## Crystals that contain vanadium: volume per atom and linear thermal expansion coefficient at 300 K

This table covers 9 crystals that contain vanadium. For each crystal it gives volume per atom and linear thermal expansion coefficient at 300 K. The values come from r2SCAN calculations run in VASP 6.6.1.

```
crystal  structure  volume per atom (Å³)  linear thermal expansion at 300 K (×10⁻⁶/K)
V3Cr         Fm-3m                  12.7                                          7.8
VInO4         Cmcm                  13.6                                          4.7
V2Ga        I4/mmm                  13.7                                          7.9
VGa         P4/mmm                  13.7                                          9.8
VPt           Pmma                  14.1                                          8.7
VW           Fd-3m                  14.6                                          5.6
VMo3         Fm-3m                  15.0                                          5.1
V2Sn        I4/mmm                  15.7                                          8.6
V2In        I4/mmm                  15.9                                          8.6
```

Knowing the volume per atom of a crystal in this table says little about its linear thermal expansion coefficient at 300 K.